Below you will find 9 crystals of space group P4/m that contain oxygen, each with its formation energy, band gap, density and lattice parameter a. These numbers were calculated, not measured: the method is r2SCAN, and the program is the unnamed code.

\begin{tabular}{lrrrr}
\hline
crystal & formation energy (eV/atom) & band gap (eV) & density (g/cm³) & a (Å) \\
\hline
Li2BiSbO6 & -1.394 & 0.6 & 6.13 & 5.4599 \\
Li2NbBiO6 & -1.887 & 0.3 & 5.68 & 5.4791 \\
Li2WSnO6 & -2.077 & 2.9 & 6.09 & 5.3762 \\
Li2NbSbO6 & -2.190 & 2.3 & 4.81 & 5.3581 \\
Li2WSiO6 & -2.362 & 2.0 & 5.66 & 5.0153 \\
Li2NbVO6 & -2.482 & 1.0 & 4.05 & 5.2126 \\
Li2HfWO6 & -2.660 & 2.6 & 6.80 & 5.4082 \\
Li2TaNbO6 & -2.760 & 2.5 & 5.63 & 5.3776 \\
Sr4Zr2HfTiO12 & -3.558 & 3.2 & 5.91 & 5.6976 \\
\hline
\end{tabular}

There is a tendency here: a larger band gap usually goes along with a lower formation energy. The trend is not followed by Li2WSnO6 and Li2NbVO6. The band gap of Li2WSnO6 is larger (2.9 eV, against 1.0 eV for Li2NbVO6), while the formation energy of Li2WSnO6, at −2.077 eV/atom, is higher than the −2.482 eV/atom of Li2NbVO6. The band gap runs from 0.3 eV for Li2NbBiO6 up to 3.2 eV for Sr4Zr2HfTiO12.